# A table of density of states near the Fermi level and maximum atomic spin moment for point defects in crystals that contain cobalt

Here we have 6 point defects in crystals that contain cobalt, and for each one the table lists the density of states near the Fermi level and maximum atomic spin moment, all calculated with r2SCAN in the unnamed code. For the structures, we used ones already relaxed with LDA, a separate method from the one used here.

```
crystal   crystal structure                                                               defect  DOS within 0.4 eV of the Fermi level (states/eV per atom)  max. spin moment of an atom (μB)
Fe3CoNi8               P2/m                           Ni vacancy (site 5 of 5), cell of 23 atoms                                                        0.6                             3.061
FeCoNi                 Imm2                                     B interstitial, cell of 28 atoms                                                        0.8                             2.784
Fe3CoB2                Fmm2                    8.33% Mn, +1.6% biaxial strain in the (010) plane                                                        0.6                             2.452
CoO                    R-3m                                           Ga-doped, cell of 28 atoms                                                        0.5                             2.443
Co3Pd                  Pmm2                                           Ag-doped, cell of 32 atoms                                                        0.7                             2.004
CoNiCu2                P4mm  Ir-doped, −3.6% biaxial strain in the (001) plane, cell of 36 atoms                                                        0.7                             1.938
```

There is no obvious connection in this table between the maximum atomic spin moment of a crystal and its density of states near the Fermi level. If we look down the density of states near the Fermi level column, the B interstitial in FeCoNi has the highest density of states near the Fermi level, 0.8 states/eV per atom, while Ga-doped CoO has the lowest density of states near the Fermi level, 0.5 states/eV per atom.